**Table of longitudinal speed of sound and shear modulus: crystals of space group C2/m**

Here are the longitudinal speed of sound and shear modulus of 15 crystals of space group C2/m. None of these values is taken from experiment: each comes from my own MACE-MPA-0 calculation in MACE.

| crystal | longitudinal speed of sound (km/s) | shear modulus (GPa) |
|---|---|---|
| Ti4AlN5 | 9.43 | 153.9 |
| ZrSi3Ge2N8 | 8.86 | 135.6 |
| ScInSi2O7 | 7.66 | 65.5 |
| ScGaO3 | 7.33 | 68.0 |
| Ti2NiS4 | 6.21 | 51.1 |
| W3Mo4 | 6.03 | 130.8 |
| MnFeNi2 | 5.57 | 84.6 |
| Mg6Se5S | 5.53 | 42.7 |
| Hf3CrN4 | 5.34 | 97.9 |
| NaScSn2O6 | 4.93 | 38.9 |
| BaSrAl4Ga4 | 4.42 | 29.4 |
| Cd2SeSO8 | 4.29 | 22.6 |
| MnPb2S3 | 3.54 | 18.3 |
| LaLuTl2S4 | 3.13 | 21.6 |
| ZnTl2SiS4 | 2.83 | 13.7 |

- Among these crystals, the longitudinal speed of sound of Ti4AlN5 is highest, at 9.43 km/s, while that of ZnTl2SiS4 is lowest, at 2.83 km/s.
- Crystals with a higher shear modulus mostly have a higher longitudinal speed of sound as well.
- Not every pair follows this. For Hf3CrN4 the shear modulus is 97.9 GPa and for Ti2NiS4 it is 51.1 GPa, so Hf3CrN4 has the higher shear modulus, yet the longitudinal speed of sound of Hf3CrN4, 5.34 km/s, is lower than that of Ti2NiS4, 6.21 km/s.
- Of the crystals in the table, 3 contain nitrogen. Their mean longitudinal speed of sound is 7.88 km/s, against 5.12 km/s for the remaining ones.